Computed effective electron mass and band gap of crystals of space group Cm

The following table gives the effective electron mass and band gap for 16 crystals of space group Cm. These values come from AM05 calculations carried out in VASP. The geometries entering these calculations had been relaxed with r2SCAN.

```
crystal      electron mass (mₑ)  band gap (eV)
Zn4Te3S                    0.12           0.68
GaAlN2                     0.25           2.99
Na4Mg4Sb3P                 0.11           0.50
AlInBAs3                   0.32           0.37
YSc4InN6                   0.27           0.50
Mg2ZnCd5O8                 0.14           0.55
Na2Mg2SbP                  0.11           0.41
AlInBP3                    0.34           0.57
Ge4SnTe5                   0.23           0.34
Mg4Te3S                    0.24           1.91
YSc4GaN6                   0.24           0.36
AlIn5P6                    0.08           0.92
Cd4Te3S                    0.06           0.37
NaLiTaNbSe6                0.76           0.80
B6AsN5                     0.44           0.41
Pb4TeSO10                  0.54           1.66
```

Of the crystals in the table, GaAlN2 has the largest band gap (2.99 eV) and Ge4SnTe5 the smallest band gap (0.34 eV). Across these crystals, the effective electron mass does not follow the band gap in any clear way.

Compared with measurement, band gaps from AM05 are usually too small. Whether each of these crystals can be synthesised is not established by such calculations. Some of them exist only on paper.